Below are the ionisation energy, minimum direct gap and electron affinity for 12 films that contain gallium. All values were calculated with HSE06@PBE using GPAW. Before these calculations, the structures had been relaxed with another method, r2SCAN.

```
crystal	crystal structure	film	ionisation energy (eV)	minimum direct gap (eV)	electron affinity (eV)
GaB2N3(100)	Imm2	4.1 Å	6.55	2.41	4.26
LiGaSe2(110)	I-42d	6.2 Å	6.53	3.36	3.20
Ga5P4N(100)	Imm2	3.7 Å	6.36	3.02	3.42
AlGaBAs3(11-20)	P3m1	3.8 Å	5.91	2.36	3.56
GaAlAs2(100)	Pmn2_1	4.0 Å	5.88	2.51	3.41
Al4GaAs5(010)	Cm	8.0 Å	5.71	2.13	3.85
AlGaAsP(010)	Cm	17.7 Å	5.70	2.21	4.01
AlGa2As3(11-20)	P3m1	6.0 Å	5.55	1.27	4.61
Ga6As5P(010)	Cm	6.0 Å	5.47	1.29	4.55
Ga5As4P(100)	Imm2	7.9 Å	5.41	1.70	3.71
AlGa4As5(11-20)	R3m	8.1 Å	5.40	2.01	3.74
GaAs(110)	zinc blende	14.3 Å	5.26	1.59	3.89
```

For the electron affinity, the extremes are AlGa2As3(11-20) at 4.61 eV and LiGaSe2(110) at 3.20 eV. In most cases, a crystal with a larger electron affinity has a smaller minimum direct gap. Against this tendency, GaB2N3(100) has a larger electron affinity than Ga5As4P(100) (4.26 eV against 3.71 eV) and still a larger minimum direct gap (2.41 eV against 1.70 eV).